For 12 crystals of space group Immm that contain tin, the band gaps given here were obtained from calculations with PBE, performed in FLEUR MaX-R8.1. The crystal structures used in these calculations had previously been relaxed with PBEsol. Unlike the other quantities, the mean atomic mass is determined by the formula alone and was not calculated.

```
crystal        band gap (eV)  mean atomic mass (u)
Mg2SnS3                 0.91                 43.92
Hf2GeSnO8               2.08                 56.36
GeSn3O8                 0.98                 46.40
Si3SnO8                 3.59                 27.58
Sn3SeS2                 0.00                 83.20
SnPb2TeSe2              0.00                136.44
CaHf4Zn2SnO12           3.59                 59.77
SiSn3O8                 1.48                 42.68
Ge3SnO8                 1.26                 38.72
Sn3Se2S                 0.00                 91.02
SiGeSn2O8               1.54                 38.84
CoNi2Sn6                0.00                 98.73
```

A comparison of averages gives a mean band gap of 2.07 eV for the 7 crystals that contain oxygen, against 0.18 eV for all other entries. The band gap and the mean atomic mass vary largely in opposite directions: a larger band gap usually coincides with a lower mean atomic mass. One deviation concerns CaHf4Zn2SnO12 and Ge3SnO8. The band gap is larger for CaHf4Zn2SnO12, at 3.59 eV against 1.26 eV, but the mean atomic mass of CaHf4Zn2SnO12, 59.77 u, is higher than that of Ge3SnO8, 38.72 u.